### Ionisation energy and band gap of films with (001) faces from calculation

For 7 films with (001) faces, the table reports ionisation energy and band gap. All entries come from PBEsol calculations run in VASP.

```
crystal       crystal structure                   film  ionisation energy (eV)  band gap (eV)
ZnWO4(001)                    –  7 Å, O at the surface                   7.633          2.163
LiNbO3(001)                C2/c                 19.6 Å                   6.274          2.774
RbBr(001)             rock salt                 13.6 Å                   5.862          4.252
Ba2PbO4(001)             I4/mmm                  6.6 Å                   3.770          1.593
KHgSe(001)                    –  7 Å, K at the surface                   3.339          0.919
Ba5P4(001)                 Pnma                  8.4 Å                   2.195          0.865
K2MnF4(001)              I4/mmm                 19.7 Å                   2.063          1.032
```

Among all entries, RbBr(001) shows the largest band gap (4.252 eV) and Ba5P4(001) the smallest (0.865 eV). Across the table, ionisation energy mostly increases along with band gap, so a larger band gap tends to mean a higher ionisation energy. Consider RbBr(001) and ZnWO4(001). Although the band gap of RbBr(001) is larger (4.252 eV against 2.163 eV), its ionisation energy is lower: 5.862 eV against 7.633 eV.